**Log entry: bulk modulus, formation energy, Poisson's ratio and shear modulus of crystals that contain calcium**

Below are the bulk modulus, formation energy, Poisson's ratio and shear modulus for 6 crystals that contain calcium. I computed every value with optB88-vdW in CP2K.

| crystal | bulk modulus (GPa) | formation energy (eV/atom) | Poisson's ratio | shear modulus (GPa) |
|---|---|---|---|---|
| SrCa3 (Cu3Au type) | 15.44 | 0.0166 | 0.30 | 7 |
| Ca2AsBr (P-6m2) | 33.13 | −1.5612 | 0.36 | 10 |
| CaCdAu2 (Heusler) | 67.99 | −0.6367 | 0.38 | 18 |
| Ca3Tl2Cd (P-3m1) | 33.38 | −0.4755 | 0.26 | 19 |
| SrCa2As2 (P-3m1) | 39.26 | −1.2619 | 0.26 | 22 |
| Ca6BiSbN2 (Fm-3m) | 58.04 | −1.2370 | 0.17 | 49 |

As a rough rule, a higher Poisson's ratio comes with a lower shear modulus in these crystals. Compare CaCdAu2 and SrCa3. The Poisson's ratio of CaCdAu2 is higher (0.38 against 0.30), and still its shear modulus is higher (18 GPa against 7 GPa). The shear modulus runs from 7 GPa for SrCa3 up to 49 GPa for Ca6BiSbN2.